Using GPAW at the r2SCAN level, we computed the density, volume per atom and formation energy of 12 crystals of four elements. The table collects these results. The column with the mean atomic mass comes straight from the formula, not from the calculations.

\begin{tabular}{lrrrr}
\hline
crystal & density (g/cm³) & volume per atom (Å³) & formation energy (eV/atom) & mean atomic mass (u) \\
\hline
Si4GeSnC4 (P3m1) & 4.41 & 13.246 & 0.23 & 35.2 \\
Na2ZnHgH6 (Fm-3m) & 4.79 & 11.034 & 0.04 & 31.8 \\
Na4SrCS (P-6m2) & 2.26 & 23.468 & -0.01 & 32.0 \\
CdCu2GeTe4 (I-4) & 5.97 & 28.612 & -0.23 & 102.8 \\
TaNb5Al4Mo6 (C2) & 8.49 & 16.247 & -0.26 & 83.1 \\
SnPbTeSe (P4/mmm) & 7.11 & 31.097 & -0.41 & 133.1 \\
Li2BiSbS4 (Pmma) & 4.71 & 20.827 & -0.76 & 59.1 \\
TaNbCN (P4/mmm) & 11.41 & 10.910 & -0.88 & 75.0 \\
MgPb2SeS2 (I4/mmm) & 6.48 & 24.862 & -0.93 & 97.0 \\
CsSnI2Br (P4/mmm) & 4.28 & 45.462 & -1.29 & 117.1 \\
MgZnCd2O4 (Pm) & 5.66 & 13.879 & -1.69 & 47.3 \\
LuScAl2O6 (Fm-3m) & 6.36 & 9.663 & -3.24 & 37.0 \\
\hline
\end{tabular}

The volume per atom ranges from 9.663 Å³ for LuScAl2O6 to 45.462 Å³ for CsSnI2Br. Compare the mean atomic mass with the volume per atom: where one is higher, the other is usually larger too. A counterexample is found in TaNbCN and Na4SrCS: 75.0 u against 32.0 u in mean atomic mass, so TaNbCN has the higher mean atomic mass, but 10.910 Å³ against 23.468 Å³ in volume per atom, so its volume per atom is smaller.